**Calculated lattice parameter a, band gap and effective electron mass for a set of crystals with the zinc-blende structure**

The table below lists the lattice parameter a, band gap and effective electron mass of 8 crystals with the zinc-blende structure, calculated with AM05 in VASP.

\begin{tabular}{lrrr}
\hline
crystal & a (Å) & band gap (eV) & electron mass (mₑ) \\
\hline
CdSe & 6.11 & 0.559 & 0.056 \\
CdTe & 6.52 & 0.687 & 0.058 \\
SiC & 4.36 & 1.233 & 0.287 \\
ZnTe & 6.09 & 1.260 & 0.086 \\
GaP & 5.44 & 1.541 & 0.305 \\
BeTe & 5.62 & 1.916 & 0.353 \\
MgTe & 6.47 & 2.406 & 0.171 \\
BeSe & 5.14 & 2.544 & 0.345 \\
\hline
\end{tabular}

At the two ends of the band gap range stand BeSe, at the top with 2.544 eV, and CdSe, at the bottom with 0.559 eV. There is a general trend for the band gap and the effective electron mass to rise together, although it does not hold for every crystal. MgTe goes against the trend when set beside GaP. Its band gap is larger, 2.406 eV against 1.541 eV, while its effective electron mass is smaller, 0.171 mₑ against 0.305 mₑ.